# Computed density, mean nearest-neighbour distance, maximum zone-centre phonon frequency without LO shift and minimum optical phonon frequency for crystals of two elements

We ran PBEsol calculations in VASP for 13 crystals of two elements. The table shows the resulting density, mean nearest-neighbour distance, maximum zone-centre phonon frequency without LO shift and minimum optical phonon frequency.

```json
[
  {"crystal": "CrIr3", "structure": "Cu3Au type", "density (g/cm³)": 19.35, "mean nearest-neighbour distance (Å)": 2.67, "max. phonon at Γ, no LO shift (cm⁻¹)": 187.7, "min. optical phonon at Γ (cm⁻¹)": 125.74},
  {"crystal": "CoIr", "structure": "C2/m", "density (g/cm³)": 17.09, "mean nearest-neighbour distance (Å)": 2.52, "max. phonon at Γ, no LO shift (cm⁻¹)": 253.1, "min. optical phonon at Γ (cm⁻¹)": 117.84},
  {"crystal": "PtPb", "structure": "P6/mmm", "density (g/cm³)": 14.52, "mean nearest-neighbour distance (Å)": 2.88, "max. phonon at Γ, no LO shift (cm⁻¹)": 157.3, "min. optical phonon at Γ (cm⁻¹)": -37.04},
  {"crystal": "Cu3Au", "structure": "Cu3Au type", "density (g/cm³)": 12.55, "mean nearest-neighbour distance (Å)": 2.63, "max. phonon at Γ, no LO shift (cm⁻¹)": 224.8, "min. optical phonon at Γ (cm⁻¹)": 126.61},
  {"crystal": "ThO2", "structure": "Pnma", "density (g/cm³)": 10.89, "mean nearest-neighbour distance (Å)": 2.33, "max. phonon at Γ, no LO shift (cm⁻¹)": 595.3, "min. optical phonon at Γ (cm⁻¹)": 60.54},
  {"crystal": "TaZn3", "structure": "Cu3Au type", "density (g/cm³)": 10.80, "mean nearest-neighbour distance (Å)": 2.74, "max. phonon at Γ, no LO shift (cm⁻¹)": 222.0, "min. optical phonon at Γ (cm⁻¹)": 135.71},
  {"crystal": "AlRu", "structure": "P2_13", "density (g/cm³)": 7.75, "mean nearest-neighbour distance (Å)": 2.45, "max. phonon at Γ, no LO shift (cm⁻¹)": 406.8, "min. optical phonon at Γ (cm⁻¹)": 117.70},
  {"crystal": "Sn3Sb2", "structure": "P-3m1", "density (g/cm³)": 6.67, "mean nearest-neighbour distance (Å)": 3.12, "max. phonon at Γ, no LO shift (cm⁻¹)": 122.7, "min. optical phonon at Γ (cm⁻¹)": 39.01},
  {"crystal": "Cu3N", "structure": "ReO3 type", "density (g/cm³)": 6.34, "mean nearest-neighbour distance (Å)": 1.88, "max. phonon at Γ, no LO shift (cm⁻¹)": 674.8, "min. optical phonon at Γ (cm⁻¹)": 90.30},
  {"crystal": "InBr", "structure": "Cmcm", "density (g/cm³)": 5.34, "mean nearest-neighbour distance (Å)": 2.99, "max. phonon at Γ, no LO shift (cm⁻¹)": 99.8, "min. optical phonon at Γ (cm⁻¹)": 24.08},
  {"crystal": "Al2Cu", "structure": "I4/mmm", "density (g/cm³)": 4.56, "mean nearest-neighbour distance (Å)": 2.61, "max. phonon at Γ, no LO shift (cm⁻¹)": 276.9, "min. optical phonon at Γ (cm⁻¹)": 168.24},
  {"crystal": "CaS2", "structure": "Immm", "density (g/cm³)": 2.55, "mean nearest-neighbour distance (Å)": 2.37, "max. phonon at Γ, no LO shift (cm⁻¹)": 461.1, "min. optical phonon at Γ (cm⁻¹)": 124.97},
  {"crystal": "Al2S3", "structure": "R3", "density (g/cm³)": 2.38, "mean nearest-neighbour distance (Å)": 2.22, "max. phonon at Γ, no LO shift (cm⁻¹)": 547.0, "min. optical phonon at Γ (cm⁻¹)": 78.53}
]
```

- Where the mean nearest-neighbour distance is larger, the maximum zone-centre phonon frequency without LO shift is usually lower.
- ThO2 is an exception. Its mean nearest-neighbour distance is larger than that of Al2S3 (2.33 Å against 2.22 Å), but its maximum zone-centre phonon frequency without LO shift is higher (595.3 cm⁻¹ against 547.0 cm⁻¹).
- Across the table, the mean nearest-neighbour distance ranges from 1.88 Å for Cu3N to 3.12 Å for Sn3Sb2.

The table lists phonon frequencies. A negative entry is an imaginary frequency. It shows that the structure is not stable in this form.